## Computed minimum direct gap, density and volume per atom for crystals of three elements

Here are 10 crystals of three elements. We calculated their minimum direct gap, density and volume per atom with TPSS, using VASP 6.6.1. The mean atomic mass isn't a calculated result. It follows straight from the formula.

```
crystal          structure  minimum direct gap (eV)  mean atomic mass (u)  density (g/cm³)  volume per atom (Å³)
MgZn2S3               P3m1                      2.4                    42             3.33                 20.88
CsBaI3    cubic perovskite                      4.1                   130             3.41                 63.34
Al5BiP4                I-4                      1.5                    47             3.45                 22.53
MgPbS2               P-4m2                      2.1                    74             4.22                 29.08
GaAlN2              Pmn2_1                      2.8                    31             4.68                 11.06
Rb2PtC2              P-3m1                      1.2                    78             4.78                 27.11
ZnCd5Se6                R3                      0.8                    92             5.35                 28.48
CaCd2Sb2             P-3m1                      0.3                   102             5.82                 29.04
B6Sb5As               P3m1                      0.7                    62             5.89                 17.58
Pb2TeSe               R-3m                      0.7                   155             8.04                 32.05
```

Which crystal has the largest minimum direct gap? That's CsBaI3, at 4.1 eV. The smallest belongs to CaCd2Sb2, at 0.3 eV. Now compare the minimum direct gap with the density. A larger minimum direct gap mostly comes with a lower density. The trend isn't perfect. Compare GaAlN2 with Al5BiP4. Minimum direct gap: 2.8 eV and 1.5 eV. Density: 4.68 g/cm³ and 3.45 g/cm³. So GaAlN2 has the larger minimum direct gap, but its density is higher.